This page collects 13 crystals that contain gallium together with their effective hole mass, band gap and effective electron mass, which we calculated with PBEsol using VASP.

```
crystal              hole mass (mₑ)  band gap (eV)  electron mass (mₑ)
Na2Ga2Si3GeO12 (P1)            3.23          3.892               0.402
Al2GaB3N6 (P3m1)               0.71          3.432               0.584
GaAl3N4 (P3m1)                 0.71          3.299               0.273
LaGa2BiO6 (P-3m1)              2.32          2.194               0.527
GaAgSnS4 (I-4)                 0.42          1.377               0.206
Al4GaAs5 (R3m)                 0.19          1.219               0.095
Al3Ga3As5P (Cm)                0.17          1.212               0.084
Ga3B3As5N (P31m)               0.27          0.987               0.355
Al3Ga5As4P4 (R3m)              0.21          0.939               0.104
Y2GaIn3N6 (Cm)                 1.48          0.825               0.223
ZnGa2CdCu2S6 (P1)              0.33          0.474               0.115
Al4GaP4N (Imm2)                0.44          0.445               0.190
Al3GaBiSb3 (Pmm2)              0.09          0.394               0.113
```

Looking at the effective hole mass, the values span from 0.09 mₑ for Al3GaBiSb3 to 3.23 mₑ for Na2Ga2Si3GeO12. On the whole, the effective electron mass follows the effective hole mass: where the effective hole mass is larger, the effective electron mass tends to be larger too. Al4GaP4N and Ga3B3As5N break the pattern: Al4GaP4N has the larger effective hole mass of the two (0.44 mₑ versus 0.27 mₑ), and still its effective electron mass (0.190 mₑ) is smaller than that of Ga3B3As5N (0.355 mₑ).

Not every crystal here is necessarily one that can be made. Calculations of this kind do not settle that question, and some entries exist only on paper.